**Table of transverse speed of sound, Poisson's ratio, lattice parameter c and longitudinal speed of sound for crystals of space group Amm2**

The workflow computed transverse speed of sound, Poisson's ratio, lattice parameter c and longitudinal speed of sound for 13 crystals of space group Amm2. It used PET-OMAD-S+D3(BJ) as the method and UPET as the program. The results are collected in the following table.

| crystal | transverse speed of sound (km/s) | Poisson's ratio | c (Å) | longitudinal speed of sound (km/s) |
|---|---|---|---|---|
| In4As3P | 2.177 | 0.3130 | 11.9448 | 4.173 |
| Sc2Al3GaN6 | 6.059 | 0.1997 | 12.3602 | 9.892 |
| Al4AsP3 | 3.794 | 0.2919 | 10.9399 | 6.998 |
| Al4As3P | 3.264 | 0.2923 | 11.1412 | 6.025 |
| Sc2Al3InN6 | 5.481 | 0.2308 | 12.6130 | 9.264 |
| AlGa3SbAs3 | 2.592 | 0.2717 | 11.4475 | 4.630 |
| Zn2Cu4SiGeSe8 | 2.185 | 0.3407 | 10.9209 | 4.446 |
| Ga4As3P | 2.756 | 0.2732 | 11.0974 | 4.934 |
| Ga4In4As3P5 | 2.573 | 0.2950 | 11.3869 | 4.770 |
| AlGa3BiAs3 | 2.231 | 0.2960 | 11.5793 | 4.145 |
| Al8Sb6AsP | 2.668 | 0.2877 | 11.8628 | 4.887 |
| MgZnCd2Se4 | 1.770 | 0.3685 | 11.7326 | 3.880 |
| Al2B2AsP3 | 4.215 | 0.2810 | 10.5113 | 7.637 |

Of all crystals in the table, MgZnCd2Se4 has the highest Poisson's ratio, with 0.3685. Sc2Al3GaN6 has the lowest, with 0.1997. As a rule, the transverse speed of sound is lower in crystals whose Poisson's ratio is higher.

Compare Al4AsP3 with AlGa3SbAs3. The Poisson's ratio is 0.2919 for Al4AsP3 and 0.2717 for AlGa3SbAs3, so it is higher for Al4AsP3. The transverse speed of sound is 3.794 km/s for Al4AsP3 and 2.592 km/s for AlGa3SbAs3, which is higher for Al4AsP3. A further exception concerns Al4As3P and Al8Sb6AsP. Of the two, Al4As3P has the higher Poisson's ratio: 0.2923 compared with 0.2877. Yet the transverse speed of sound of Al4As3P is higher than that of Al8Sb6AsP: 3.264 km/s compared with 2.668 km/s. Along the series Al4As3P 0.2923, Ga4As3P 0.2732, In4As3P 0.3130, one element is replaced by a heavier member of its group. The Poisson's ratio changes direction within the series.